Density of states near the Fermi level and Fermi velocity of crystals of two elements

I ran LDA calculations in ABINIT for 13 crystals of two elements, and the table gives the resulting density of states near the Fermi level and Fermi velocity. Before these runs, the structures had already been relaxed with r2SCAN.

```
crystal	structure	DOS within 0.2 eV of the Fermi level (states/eV per atom)	mean Fermi velocity (×10⁵ m/s)
SiSn	rock salt	0.5	12.88
WP	WC type	0.4	6.58
AlMo	Cmmm	0.6	6.06
TaCu	R-3m	0.8	5.20
YSb	NiAs type	0.2	4.93
GaRu	CsCl type	0.9	4.86
HfH2	I4/mmm	0.2	4.84
CuO	rock salt	0.7	4.70
TaP	WC type	0.2	4.17
HfF2	I4/mmm	0.5	3.76
YAs	CsCl type	0.6	3.65
NbP	WC type	0.3	3.03
TiH2	fluorite	0.6	1.92
```

Plotting the Fermi velocity against the density of states near the Fermi level for these crystals gave no clear pattern. Of all the crystals in the table, SiSn came out with the highest Fermi velocity, 12.88 ×10⁵ m/s, while TiH2 came out with the lowest Fermi velocity, 1.92 ×10⁵ m/s.